For 10 crystals of space group P3m1, the densities of states near the Fermi level were calculated with PBEsol in SIESTA, and the results are collected below. The crystal structures had been relaxed beforehand with a different method, PBE+D3(BJ). The mean atomic mass listed here follows from the formula and is not an outcome of the calculations.

| crystal | DOS within 0.2 eV of the Fermi level (states/eV per atom) | mean atomic mass (u) |
|---|---|---|
| VSn2Se2S4 | 0.32 | 64 |
| NbSnTe4 | 0.83 | 120 |
| ZrHfVTe6 | 0.49 | 121 |
| TaSnTe4 | 0.77 | 135 |
| ReMoSe2S2 | 0.49 | 84 |
| TiSnTe4 | 0.55 | 113 |
| NbWTe2S2 | 0.63 | 99 |
| V2Se3S | 0.42 | 62 |
| VSnTe4 | 0.74 | 113 |
| ZrHfVSe6 | 0.33 | 88 |

The density of states near the Fermi level ranges from 0.32 states/eV per atom for VSn2Se2S4 up to 0.83 states/eV per atom for NbSnTe4. On the whole, the mean atomic mass is higher where the density of states near the Fermi level is higher, although the rule is not strict. One exception is NbWTe2S2, which has a higher density of states near the Fermi level than ZrHfVTe6 (0.63 states/eV per atom against 0.49 states/eV per atom) but a lower mean atomic mass (99 u against 121 u). A mean density of states near the Fermi level of 0.39 states/eV per atom belongs to the 4 crystals that contain selenium, and one of 0.67 states/eV per atom to all the others.